**Calculated lattice parameter a and density of crystals of space group P3m1 that contain oxygen**

Calculations with r2SCAN+D4 in the unnamed plane-wave code gave the lattice parameter a and density shown here for 7 crystals of space group P3m1 that contain oxygen. The mean atomic mass follows directly from the formula of each crystal and is not a result of the calculations.

| crystal | mean atomic mass (u) | a (Å) | density (g/cm³) |
|---|---|---|---|
| MgHg3O4 | 86 | 3.4344 | 9.13 |
| ZnHgO2 | 74 | 3.3190 | 8.77 |
| MgHg3S2O2 | 90 | 3.7426 | 7.54 |
| GaAgO2 | 52 | 3.1204 | 6.62 |
| ZnCdO2 | 52 | 3.3731 | 6.32 |
| GaCuO2 | 41 | 3.1513 | 5.84 |
| NaGaO2 | 31 | 3.2003 | 3.97 |

Across the table, the lattice parameter a ranges from 3.1204 Å for GaAgO2 to 3.7426 Å for MgHg3S2O2. A higher mean atomic mass mostly goes with a larger lattice parameter a in this set. The tendency does not hold in every case. Compare GaAgO2 and NaGaO2: the former has the higher mean atomic mass (52 u against 31 u), but its lattice parameter a is smaller (3.1204 Å against 3.2003 Å).